## Calculated values: density of states near the Fermi level and defect formation energy of point defects in crystals that contain gold

For 14 point defects in crystals that contain gold I calculated density of states near the Fermi level and defect formation energy with PBEsol. The runs were done in SIESTA, and the results are in the table.

```
crystal	crystal structure	defect	DOS within 0.4 eV of the Fermi level (states/eV per atom)	defect formation energy (eV)
LaAu	Cmcm	La vacancy, −0.5% biaxial strain in the (001) plane, cell of 23 atoms	0.832	3.2
Au5Sb	R32	N interstitial, cell of 25 atoms	0.309	3.2
Mg6AgAu	P4/mmm	Au vacancy, cell of 31 atoms	0.330	2.2
AgAu2	P-3m1	O interstitial, cell of 28 atoms	0.303	1.5
Ni2AuSn	Heusler	Ni-on-Sn antisite, cell of 32 atoms	0.663	1.5
In2AuSb2	P-1	Sb-on-Au antisite, cell of 30 atoms	0.395	1.2
Al2Au	I4/mcm	Al vacancy, cell of 23 atoms	0.361	1.0
In3Au2Sn	R3m	Au vacancy (next to 7 In and 1 Sn), cell of 23 atoms	0.391	0.9
Na4AuPd3Pb4	C222	Pd-on-Na antisite, cell of 24 atoms	0.388	0.8
Na2Au	I4/mcm	Au vacancy, cell of 23 atoms	0.287	0.6
InAu2Sn2Sb	P-4m2	Sb vacancy, cell of 23 atoms	0.424	0.5
Fe6AuPt	P4/mmm	Au-on-Fe antisite (next to 8 Fe and 4 Pt), cell of 32 atoms	0.938	0.4
LiZn2Au	Heusler	Au-on-Zn antisite, cell of 32 atoms	0.251	0.1
CoAu3	Cu3Au type	Co vacancy, cell of 31 atoms	1.163	-0.1
```

Sorted by density of states near the Fermi level, the defect formation energy values are scattered without a clear pattern. The energies are for neutral defects, and atoms added or removed are exchanged with the pure elements.